Table of longitudinal speed of sound, density of states near the Fermi level and elastic constant C44 for crystals of three elements

VASP was used with PBEsol to calculate the longitudinal speed of sound, density of states near the Fermi level and elastic constant C44 of 11 crystals of three elements. The table gives the results.

\begin{tabular}{lrrrr}
\hline
crystal & structure & longitudinal speed of sound (km/s) & DOS within 0.2 eV of the Fermi level (states/eV per atom) & C44 (GPa) \\
\hline
LiMgSn & half-Heusler & 3.790 & 0.426 & 15.68 \\
SiGe2Sn3 & P3m1 & 4.134 & 0.152 & 26.09 \\
GaCu3N & Pm-3m & 4.946 & 0.371 & 26.49 \\
TiNbB & P3m1 & 6.260 & 0.732 & 45.54 \\
FePbO2 & P4/mmm & 4.614 & 0.524 & 47.72 \\
Ti2NiRh & P4/mmm & 5.772 & 1.151 & 55.34 \\
Co2NiAg & P4/mmm & 5.500 & 1.389 & 113.04 \\
LaIr2Si2 & I4/mmm & 5.270 & 0.393 & 115.85 \\
Al2NiCu & Heusler & 6.377 & 0.226 & 116.96 \\
YCo3B2 & P6/mmm & 7.285 & 0.555 & 142.36 \\
Rh2WMo & P4/mmm & 6.168 & 0.479 & 206.24 \\
\hline
\end{tabular}

For YCo3B2, the longitudinal speed of sound is 7.285 km/s. No other crystal here reaches that. At the other end stands LiMgSn, with 3.790 km/s. In most pairs of crystals, the one with the higher elastic constant C44 also has the higher longitudinal speed of sound. LaIr2Si2 is an exception. Its elastic constant C44 is higher than that of TiNbB, 115.85 GPa against 45.54 GPa. Yet its longitudinal speed of sound is lower, 5.270 km/s against 6.260 km/s. The tendency fails for Rh2WMo and Al2NiCu too. With 206.24 GPa against 116.96 GPa, Rh2WMo has the higher elastic constant C44. Its longitudinal speed of sound, 6.168 km/s, is lower than the 6.377 km/s found for Al2NiCu.